Calculated lattice parameter b and lattice parameter a of crystals of space group Fddd that contain boron

The lattice parameter b and lattice parameter a shown below were computed for 8 crystals of space group Fddd that contain boron using PBE+U in VASP.

```
crystal     b (Å)  a (Å)
Eu2MgSi2B  14.002   8.21
EuAu2B2    10.341   5.78
EuIr2B2     9.416   6.09
GdIr2B2     9.343   5.94
EuOs2B2     9.274   6.57
GdRe2B2     9.133   7.02
GdOs2B2     9.012   6.70
GdRu2B2     9.006   6.60
```

Among these crystals, Eu2MgSi2B has the largest lattice parameter a, at 8.21 Å, while EuAu2B2 has the smallest, at 5.78 Å. Knowing the lattice parameter a of a crystal in this set says little about its lattice parameter b.